### Calculated densities of crystals of space group P4/mmm

The table below lists the densities of 18 crystals of space group P4/mmm, as calculated with PBE in VASP. The mean atomic mass listed in the table is obtained from the formula and not from the calculations.

| crystal | mean atomic mass (u) | density (g/cm³) |
|---|---|---|
| NiPt5 | 172 | 19.3 |
| Ta5O | 153 | 15.8 |
| GdAu2H | 138 | 10.1 |
| VTl | 128 | 11.4 |
| CsHoCu | 120 | 5.4 |
| Ta3B2N | 96 | 12.1 |
| Zr3PdSe4 | 87 | 7.6 |
| RbTaS2 | 83 | 5.2 |
| In3GeO2 | 75 | 4.2 |
| BeSe5 | 67 | 5.6 |
| BaCaS2 | 60 | 3.4 |
| Mg2I | 59 | 2.1 |
| SrTaBe4 | 51 | 4.1 |
| Ca2Ge2N | 48 | 2.9 |
| Ca2SeO | 44 | 3.4 |
| CaCu3C2 | 42 | 5.5 |
| Si5Se | 37 | 3.8 |
| ZnBe4Se | 30 | 3.8 |

In general, crystals with a higher mean atomic mass also have a higher density, although the relation is not strict. One exception is BaCaS2, compared with CaCu3C2. Although the mean atomic mass of BaCaS2 is higher (60 u against 42 u), its density (3.4 g/cm³) is lower than that of CaCu3C2 (5.5 g/cm³). Density is mean atomic mass over volume per atom, so BaCaS2 can be less dense than CaCu3C2 while having heavier atoms. Its volume per atom of 29.22 Å³, against 12.83 Å³ for CaCu3C2, explains the difference. A further exception concerns Mg2I and Si5Se: Mg2I has the higher mean atomic mass (59 u against 37 u), yet its density (2.1 g/cm³) is lower than that of Si5Se (3.8 g/cm³). Although the atoms of Mg2I are heavier, its density is lower than that of Si5Se. This follows from the larger volume per atom: 47.17 Å³ for Mg2I and 15.90 Å³ for Si5Se. The densities here are likely slightly too low, since PBE usually gives volumes slightly larger than measured.